With Stillinger-Weber in LAMMPS 22 Jul 2025, the minimum optical phonon frequency and maximum zone-centre phonon frequency without LO shift were calculated for 10 crystals of space group P6_3mc, and the table collects the results. No calculation is needed for the mean atomic mass, which follows from the formula.

| crystal | mean atomic mass (u) | min. optical phonon at Γ (cm⁻¹) | max. phonon at Γ, no LO shift (cm⁻¹) |
|---|---|---|---|
| ZnCdSe2 | 84 | 44 | 318 |
| ZnHgS2 | 83 | 39 | 450 |
| Zn2SeS | 60 | 61 | 446 |
| Zn2CdTe3 | 104 | 24 | 271 |
| CdTe | 120 | 36 | 204 |
| Hg3TeSe2 | 148 | 20 | 210 |
| Zn2TeS | 73 | 48 | 419 |
| Cd4HgSe5 | 105 | 19 | 258 |
| Cd2SeS | 84 | 53 | 363 |
| Hg2SeS | 128 | 33 | 338 |

In the table, the highest minimum optical phonon frequency belongs to Zn2SeS (61 cm⁻¹) and the lowest minimum optical phonon frequency to Cd4HgSe5 (19 cm⁻¹). Where the minimum optical phonon frequency is higher, the mean atomic mass is mostly lower.

An exception is CdTe: its minimum optical phonon frequency is higher than that of Zn2CdTe3 (36 cm⁻¹ against 24 cm⁻¹), yet its mean atomic mass is higher (120 u against 104 u). The minimum optical phonon frequency decreases at each step of the series Zn2SeS 61 cm⁻¹, Cd2SeS 53 cm⁻¹, Hg2SeS 33 cm⁻¹, where a single element moves down its group.